### Results for films that contain arsenic: minimum direct gap, ionisation energy and electron affinity

The table lists 8 films that contain arsenic with their minimum direct gap, ionisation energy and electron affinity. All values were calculated with LDA in VASP. These calculations start from structures relaxed with a different method, PBEsol.

```
crystal           crystal structure    film  minimum direct gap (eV)  ionisation energy (eV)  electron affinity (eV)
Al3As2P(100)                  I-4m2   4.0 Å                     2.03                    5.87                     4.0
Al5As4P(100)                   Imm2   8.0 Å                     1.17                    5.63                     4.5
Al2In3As5(100)                 Imm2   4.2 Å                     1.56                    5.52                     4.0
AlGaInAs3(11-20)               P3m1   6.2 Å                     0.56                    5.31                     5.0
GaAlAs2(11-20)                 P3m1  16.0 Å                     1.09                    5.30                     4.3
CdGeAs2(110)                  I-42d   6.3 Å                     0.44                    5.29                     5.0
Mg2AsI(11-20)                  P3m1   6.2 Å                     0.83                    5.06                     4.3
AlInBAs3(100)                  Imm2   3.8 Å                     0.56                    4.67                     4.1
```

In general, a larger minimum direct gap goes with a higher ionisation energy. Mg2AsI(11-20) and AlGaInAs3(11-20) go against this. Mg2AsI(11-20) has a larger minimum direct gap (0.83 eV against 0.56 eV), yet its ionisation energy is lower (5.06 eV against 5.31 eV). Al3As2P(100) has the largest minimum direct gap in the table, 2.03 eV. CdGeAs2(110) has the smallest, 0.44 eV.